## Computed Young's modulus, density and transverse speed of sound across crystals of two elements

The following values of Young's modulus, density and transverse speed of sound were calculated for 13 crystals of two elements with PET-OMAD-S, using UPET 0.3.1.

| crystal | Young's modulus (GPa) | density (g/cm³) | transverse speed of sound (km/s) |
|---|---|---|---|
| PdIr3 (Cu3Au type) | 422.7 | 20.1 | 2.86 |
| Ti6C5 (C2/m) | 356.6 | 4.8 | 5.58 |
| FeS2 (Pnnm) | 301.7 | 5.1 | 4.98 |
| Nb3Os (Pm-3n) | 240.7 | 11.6 | 2.81 |
| InC (rock salt) | 208.5 | 7.7 | 3.25 |
| NbAs2 (C2/m) | 185.6 | 7.6 | 3.13 |
| TiAl3 (Cmmm) | 138.8 | 3.4 | 4.03 |
| Al2Pd3 (I4/mmm) | 97.0 | 8.8 | 1.99 |
| HfTi (P4/mmm) | 74.4 | 9.8 | 1.67 |
| Mg3P2 (P-3m1) | 72.9 | 2.3 | 3.46 |
| Sb2Se (I4_1/amd) | 61.5 | 6.4 | 1.91 |
| Ag3Pb (Cu3Au type) | 49.9 | 11.4 | 1.25 |
| Au3As (Cu3Au type) | 18.5 | 15.9 | 0.63 |

The transverse speed of sound and the Young's modulus generally rise together across the table. The tendency does not hold for TiAl3 and PdIr3. Although TiAl3 has the higher transverse speed of sound, 4.03 km/s compared with 2.86 km/s, its Young's modulus of 138.8 GPa is lower than the 422.7 GPa of PdIr3. The Young's modulus ranges from 18.5 GPa for Au3As to 422.7 GPa for PdIr3.